For 7 crystals of space group R-3m I calculated the effective hole mass, density, mean nearest-neighbour distance and minimum direct gap with rVV10 in the unnamed plane-wave code. The results are in the table that follows.

```
crystal     hole mass (mₑ)  density (g/cm³)  mean nearest-neighbour distance (Å)  minimum direct gap (eV)
Sc2SnTe4             0.484             5.38                                 2.99                      0.8
GeBiSbTe4            0.083             6.52                                 3.07                      0.4
Tl2O                 0.152             9.84                                 2.58                      0.4
MgSc2Se4             1.362             3.65                                 2.57                      1.8
GeBi2Te4             0.106             7.00                                 3.09                      0.5
La2SeCl2F2           0.975             4.83                                 2.71                      2.5
PbAs2Te2S2           0.224             5.95                                 2.86                      0.4
```

I see a tendency for the mean nearest-neighbour distance to run against the effective hole mass: where the effective hole mass is larger, the mean nearest-neighbour distance is mostly smaller. One exception is Sc2SnTe4: its effective hole mass is larger than that of Tl2O (0.484 mₑ against 0.152 mₑ), yet its mean nearest-neighbour distance is larger (2.99 Å against 2.58 Å). I find the largest mean nearest-neighbour distance for GeBi2Te4, 3.09 Å, and the smallest mean nearest-neighbour distance for MgSc2Se4, 2.57 Å.